# Crystals that contain aluminium compared by elastic constant C13 and elastic constant C11

We report here the elastic constant C13 and elastic constant C11 of 13 crystals that contain aluminium. Each value comes from a PET-OMat-S calculation run in UPET.

| crystal | C13 (GPa) | C11 (GPa) |
|---|---|---|
| NbMn2AlS6 (R3) | 16.81 | 65.1 |
| ScAlAs2 (P3m1) | 46.29 | 79.7 |
| Al4NiAg3 (R3) | 78.90 | 119.8 |
| LaAlBi2O6 (R3) | 48.85 | 136.2 |
| LaTiAl4 (P6/mmm) | 48.54 | 142.6 |
| NbAl5 (R-3c) | 77.47 | 171.5 |
| Al3CoCu (I4mm) | 100.49 | 173.8 |
| TiAl3Co3W (P-4m2) | 137.35 | 175.3 |
| AlCuRh (P3m1) | 91.01 | 236.8 |
| La3Al2FeO9 (P4/mmm) | 88.16 | 285.8 |
| La2AlGaO6 (P4/mmm) | 118.66 | 312.1 |
| LaAlO3 (R-3c) | 87.42 | 343.1 |
| Y2Sc4AlN7 (R3m) | 82.36 | 351.9 |

- When the crystals are compared pairwise, the one with the higher elastic constant C11 mostly has the higher elastic constant C13 too.
- Against this trend, Y2Sc4AlN7 has a higher elastic constant C11 than TiAl3Co3W (351.9 GPa versus 175.3 GPa), and still the elastic constant C13 of Y2Sc4AlN7 is lower: 82.36 GPa against 137.35 GPa.
- The elastic constant C13 ranges from 16.81 GPa for NbMn2AlS6 to 137.35 GPa for TiAl3Co3W.

Whether each of these crystals can be made is not answered by calculations of this type, and some exist only on paper.